Values of minimum direct gap, volume per atom and density in a set of crystals of space group P-6m2

The table lists the minimum direct gap, volume per atom and density of 15 crystals of space group P-6m2, calculated with rVV10 in VASP 6.6.1. The mean atomic mass is taken from the formulas. It is not an output of the calculations.

| crystal | minimum direct gap (eV) | volume per atom (Å³) | density (g/cm³) | mean atomic mass (u) |
|---|---|---|---|---|
| W3MoO8 | 1.11 | 11.75 | 9.131 | 64.62 |
| MoTeSe | 0.48 | 23.99 | 6.981 | 100.84 |
| W3MoS8 | 1.36 | 18.60 | 6.725 | 75.33 |
| ScGaIn2O6 | 1.59 | 12.77 | 5.727 | 44.03 |
| ZnPbS2 | 0.35 | 28.36 | 4.929 | 84.17 |
| GeSnC2 | 1.02 | 18.20 | 4.912 | 53.84 |
| GaInSeS | 0.23 | 26.52 | 4.627 | 73.89 |
| YPbAsI2 | 0.63 | 44.89 | 4.623 | 124.97 |
| BePbS2 | 1.06 | 25.27 | 4.606 | 70.08 |
| YPbPI2 | 0.77 | 42.51 | 4.538 | 116.18 |
| YPbSbI2 | 0.45 | 50.92 | 4.381 | 134.33 |
| ZnSnS2 | 0.46 | 27.94 | 3.688 | 62.05 |
| GeSiC2 | 1.62 | 15.64 | 3.310 | 31.18 |
| BN | 4.44 | 9.02 | 2.285 | 12.41 |
| AlBP2 | 0.48 | 21.77 | 1.902 | 24.93 |

The volume per atom is usually smaller where the minimum direct gap is larger. YPbAsI2 runs against this trend: its minimum direct gap is larger than that of GaInSeS (0.63 eV against 0.23 eV), yet its volume per atom is larger (44.89 Å³ against 26.52 Å³).

The comparison of YPbPI2 with MoTeSe also runs against the tendency. YPbPI2 has a larger minimum direct gap, 0.77 eV compared with 0.48 eV, while its volume per atom, 42.51 Å³, is larger than that of MoTeSe, 23.99 Å³. Along YPbPI2 0.77 eV, YPbAsI2 0.63 eV, YPbSbI2 0.45 eV, where one element moves down its group, each step brings a drop in minimum direct gap. Values of minimum direct gap range from 0.23 eV for GaInSeS to 4.44 eV for BN.

Whether each of these crystals can actually be made is not settled by such calculations, and some are known only in theory.